# Computed elastic constant C12 and formation energy of selected crystals of space group P4/mmm

This section collects elastic constant C12 and formation energy for 11 crystals of space group P4/mmm. All values are my own PET-OMAD-S results from UPET.

| crystal | C12 (GPa) | formation energy (eV/atom) |
|---|---|---|
| Al5Sb4As | 75.50 | 0.1533 |
| Ag4BN2Cl | 63.07 | 0.1917 |
| Mg3Ag2P2S | 55.37 | −0.5170 |
| CsRbH2 | 10.67 | −0.1835 |
| Ti3Pd5 | 192.56 | −0.6311 |
| La6MgSi | 35.40 | −0.2841 |
| La6MgIn | 27.93 | −0.2475 |
| ScHfRu2 | 91.65 | −0.6923 |
| TiNb2Al | 133.22 | −0.0828 |
| GaAgTeSe | 84.21 | −0.1601 |
| K2PtCl4 | 5.67 | −1.3740 |

In this set, knowing the elastic constant C12 of a crystal tells little about its formation energy. The formation energy ranges from −1.3740 eV/atom for K2PtCl4 to 0.1917 eV/atom for Ag4BN2Cl.